# Calculated change in volume per atom and distance to the site's neighbours for point defects in crystals that contain hafnium

For 9 point defects in crystals that contain hafnium the table gives change in volume per atom and distance to the site's neighbours, each value calculated at the SevenNet-0 level with SevenNet.

| crystal | crystal structure | defect | change in volume (%) | mean distance to neighbours (Å) |
|---|---|---|---|---|
| ZrHf | WC type | Nb-doped, +2% biaxial strain in the (0001) plane, cell of 36 atoms | -0.5 | 3.17 |
| ZrHfTi2Si4 | Pm | 6.25% In | 1.8 | 2.77 |
| Hf3Ti3C2N4 | Cm | Pb-doped, cell of 36 atoms | 3.0 | 2.44 |
| Hf2CN | R-3m | B-doped, cell of 28 atoms | 0.9 | 2.33 |
| HfSiC2 | R3m | In-doped, cell of 28 atoms | 3.0 | 2.26 |
| Hf2Ti3N5 | R-3m | 20% C | 1.5 | 2.20 |
| HfTi2CN2 | Imm2 | Mo-doped, cell of 30 atoms | 0.1 | 2.20 |
| Hf2SiC | Imm2 | B-doped, cell of 32 atoms | 0.9 | 2.05 |
| Ba2HfTiO6 | Amm2 | N-doped, cell of 40 atoms | 0.3 | 1.84 |

If you run down the column, Nb-doped ZrHf has the largest distance to the site's neighbours at 3.17 Å, and N-doped Ba2HfTiO6 has the smallest at 1.84 Å. As far as this table goes, the distance to the site's neighbours and the change in volume per atom have no clear connection.